### Results: density of states near the Fermi level, mean nearest-neighbour distance, density and Fermi velocity of elemental crystals

This section reports the density of states near the Fermi level, mean nearest-neighbour distance, density and Fermi velocity of 10 elemental crystals. The values were calculated with Quantum ESPRESSO, using PBE.

```
crystal,structure,DOS within 0.2 eV of the Fermi level (states/eV per atom),mean nearest-neighbour distance (Å),density (g/cm³),mean Fermi velocity (×10⁵ m/s)
Sc,hcp,2.0,3.2123,3.04,2.3
W,hcp,1.0,2.7763,18.50,5.1
Rb,hcp,0.9,5.0472,1.55,7.1
Os,hcp,0.6,2.6917,22.16,7.7
In,Pm-3m,0.6,3.0721,6.58,13.0
Sn,I4/mmm,0.5,3.3328,7.08,14.9
Al,I4_1/amd,0.5,2.7281,2.34,13.7
S,Pm-3m,0.5,2.5788,3.10,14.7
Tl,hcp,0.4,3.4690,10.85,10.6
Ag,Cmcm,0.2,2.8337,9.55,12.9
```

In general, the Fermi velocity is lower where the density of states near the Fermi level is higher. A counterexample is Sn, whose density of states near the Fermi level (0.5 states/eV per atom) is higher than that of Ag (0.2 states/eV per atom) but whose Fermi velocity (14.9 ×10⁵ m/s) is higher than the value for Ag (12.9 ×10⁵ m/s). The lowest density of states near the Fermi level was calculated for Ag, 0.2 states/eV per atom, whereas Sc reaches the highest density of states near the Fermi level in the set, 2.0 states/eV per atom.